Films that contain nickel, calculated maximum atomic spin moment and work function

Each row gives the maximum atomic spin moment and work function of one of 8 films that contain nickel, as calculated with LDA in the unnamed code.

```
crystal,crystal structure,film,max. spin moment of an atom (μB),work function (eV)
MnNiS2(10-10),R-3m,4.8 Å,2.9,5.401
Fe3CoNiPt(11-20),P3m1,7.9 Å,2.7,5.289
FeCoNi(010),Imm2,5.2 Å,2.7,5.105
Li2FeNiO4(100),I-4m2,3.9 Å,2.5,4.769
Co2Ni2Pd(110),I4mm,3.5 Å,1.9,5.258
Co2NiPt3(11-20),–,"8 Å, Ni at the surface",1.9,5.301
CdNiO2(11-20),P3m1,8.1 Å,1.4,4.878
Cd3NiO4(10-10),–,"12 Å, Ni at the surface",1.2,5.614
```

Maximum atomic spin moment ranges from 1.2 μB for Cd3NiO4(10-10) to 2.9 μB for MnNiS2(10-10). No clear link between work function and maximum atomic spin moment appears here.